The following table contains calculated values of the effective hole mass and band gap for 18 crystals that contain silicon. The calculations were carried out in FLEUR MaX-R8.1 with PBE. All calculations were performed on structures previously relaxed with PBEsol. The mean atomic mass is determined by the formula alone and does not come from the calculations.

```
crystal       structure  mean atomic mass (u)  hole mass (mₑ)  band gap (eV)
MgSiO3              R32                  20.1             2.7          5.118
HfSi2SnO8          Pmmm                  40.1             2.1          1.984
ZrSi4GeN8         F-43m                  27.7             1.7          2.913
SiGeSn2O8          P2/m                  38.8             1.3          1.505
HfSiC2             P3m1                  57.6             0.9          1.233
ZrSiC2              R3m                  35.8             0.8          0.988
TiSi2C3           I-4m2                  23.3             0.7          0.849
VCoSi      half-Heusler                  46.0             0.7          0.565
Si3SnC4           P-43m                  31.4             0.6          1.758
SiC         zinc blende                  20.0             0.5          1.359
Si3C5             P-43m                  18.0             0.5          1.347
CdSiCS             P3m1                  46.1             0.5          0.681
SiSnC2              R3m                  42.7             0.4          0.975
TiSiC2             P3m1                  25.0             0.3          1.062
MgSiAs2           I-42d                  50.6             0.2          1.168
Si2Ge              Imma                  42.9             0.2          0.458
Si5Sn3            P-43m                  62.1             0.2          0.475
SiGe               R-3m                  50.4             0.1          0.418
```

- A larger effective hole mass tends to go with a larger band gap in this table.
- This does not hold for VCoSi and MgSiAs2. The effective hole mass of VCoSi is larger (0.7 mₑ against 0.2 mₑ), but its band gap is smaller (0.565 eV against 1.168 eV).
- Of the crystals listed, MgSiO3 has the largest effective hole mass, at 2.7 mₑ, and SiGe the smallest, at 0.1 mₑ.

No statement on whether all of these crystals can be made follows from calculations of this kind, and some of them exist only on paper.